## Crystals of space group P6/mmm and their computed Fermi velocity, volume per atom and elastic constant C44

I calculated the Fermi velocity, volume per atom and elastic constant C44 of 11 crystals of space group P6/mmm with LDA, using GPAW 26.7.0, and put the results in the table below.

| crystal | mean Fermi velocity (×10⁵ m/s) | volume per atom (Å³) | C44 (GPa) |
|---|---|---|---|
| Li2Zn | 8.2 | 13.94 | 11.8 |
| Li2Pt | 8.2 | 12.85 | 20.2 |
| LaCu2 | 5.5 | 19.18 | 25.4 |
| Zr | 3.5 | 21.43 | 29.3 |
| Hf | 3.8 | 20.67 | 50.0 |
| MgB2 | 8.5 | 9.19 | 80.4 |
| WB2 | 7.5 | 8.49 | 158.9 |
| YB2 | 5.9 | 11.52 | 180.4 |
| LuB2 | 6.9 | 10.59 | 199.9 |
| ScB2 | 6.0 | 9.56 | 205.9 |
| TaB2 | 9.2 | 8.84 | 244.6 |

The volume per atom and the elastic constant C44 run against each other fairly well: a larger volume per atom mostly means a lower elastic constant C44, with some exceptions. One case that doesn't fit is Zr compared with Li2Zn. The volume per atom of Zr is 21.43 Å³ and that of Li2Zn is 13.94 Å³, but the elastic constant C44 of Zr (29.3 GPa) is higher than the 11.8 GPa of Li2Zn. I also see this with Hf compared to Li2Pt. The volume per atom of Hf is larger, 20.67 Å³ against 12.85 Å³, while its elastic constant C44 is higher, 50.0 GPa against 20.2 GPa.